### Computed shear modulus, elastic constant C44 and Poisson's ratio of crystals of four elements

This table lists the shear modulus, elastic constant C44 and Poisson's ratio of 7 crystals of four elements. All values were calculated with PET-OMat-S in UPET.

```
crystal      structure  shear modulus (GPa)  C44 (GPa)  Poisson's ratio
TaWMoP3           P3m1                136.9        181            0.235
DyLuIr6B4       P6/mmm                117.4        127            0.298
MnFe3Co2Pd2       P4mm                 68.0         99            0.317
Y2ScInN4          R-3m                 96.5         83            0.253
Mn6FePtN2       P4/mmm                 55.8         53            0.260
AlGa2AsP2         P3m1                 45.0         40            0.240
KScTi2O6        P4/mmm                 66.7         39            0.330
```

In most cases a higher shear modulus goes with a higher elastic constant C44. Compare Y2ScInN4 with MnFe3Co2Pd2. The shear modulus is 96.5 GPa for Y2ScInN4 and 68.0 GPa for MnFe3Co2Pd2. By the tendency, you would expect the opposite of what we find: the elastic constant C44 of Y2ScInN4 is lower, 83 GPa against 99 GPa. Here is a pair with almost the same shear modulus: MnFe3Co2Pd2 at 68.0 GPa, KScTi2O6 at 66.7 GPa. The elastic constant C44 tells them apart. It is 99 GPa for MnFe3Co2Pd2 and 39 GPa for KScTi2O6.